### Crystals with the zinc-blende structure, volume per atom, band gap and density

We calculated volume per atom, band gap and density for 10 crystals with the zinc-blende structure with RPBE+D3, running GPAW. The values follow. The mean atomic mass column follows directly from each formula.

| crystal | volume per atom (Å³) | band gap (eV) | density (g/cm³) | mean atomic mass (u) |
|---|---|---|---|---|
| AlP | 20.7 | 1.7 | 2.33 | 29.0 |
| BP | 11.7 | 1.3 | 2.96 | 20.9 |
| SiC | 10.5 | 1.4 | 3.17 | 20.0 |
| AlAs | 23.2 | 1.6 | 3.64 | 51.0 |
| AlSb | 29.6 | 1.3 | 4.17 | 74.4 |
| InSe | 35.7 | 0.0 | 4.51 | 96.9 |
| InP | 26.1 | 0.6 | 4.64 | 72.9 |
| CdS | 25.4 | 1.3 | 4.72 | 72.2 |
| BAs | 13.9 | 1.2 | 5.13 | 42.9 |
| InSb | 35.6 | 0.0 | 5.52 | 118.3 |

A higher mean atomic mass tends to go with a larger volume per atom, though not without exceptions. An exception is BAs. Its mean atomic mass, 42.9 u, is higher than that of AlP, 29.0 u, but its volume per atom, 13.9 Å³, is smaller than the 20.7 Å³ of AlP.